# Crystals that contain chlorine, band gap and effective electron mass from calculation

Calculations with LDA in SIESTA 5.4.2 give the band gap and effective electron mass of the 12 crystals that contain chlorine shown in the table. Structural relaxation preceded the calculations and was done with r2SCAN.

| crystal | structure | band gap (eV) | electron mass (mₑ) |
|---|---|---|---|
| CsRbAgAsCl6 | F-43m | 1.06 | 0.32 |
| CsRbAgSbCl6 | F-43m | 1.17 | 0.34 |
| CsRbAgBiCl6 | F-43m | 1.63 | 0.35 |
| MgHCl | P6_3/mmc | 2.65 | 0.38 |
| Tl2SnCl6 | Fm-3m | 2.14 | 0.44 |
| CsTl3Sn2Cl12 | P-4m2 | 2.20 | 0.47 |
| CsTlSnCl6 | F-43m | 2.29 | 0.50 |
| Cs3TlSn2Cl12 | P-4m2 | 2.35 | 0.53 |
| Cs2SnCl6 | Fm-3m | 2.42 | 0.56 |
| K3PCl6 | Fm-3m | 2.86 | 0.59 |
| K3SbCl6 | Fm-3m | 3.21 | 0.61 |
| Ga4Cl7 | R-3m | 2.83 | 0.70 |

The band gap broadly follows the effective electron mass: crystals whose effective electron mass is larger mostly have a larger band gap. Although the effective electron mass of CsTlSnCl6 is larger than that of MgHCl (0.50 mₑ against 0.38 mₑ), its band gap is smaller (2.29 eV against 2.65 eV). The series CsRbAgAsCl6 0.32 mₑ, CsRbAgSbCl6 0.34 mₑ, CsRbAgBiCl6 0.35 mₑ, differing by one element down a group, shows an effective electron mass rising at every step. Band gaps calculated with LDA are usually smaller than measured ones. Such calculations leave open whether every one of these crystals can be made, and some are known only on paper.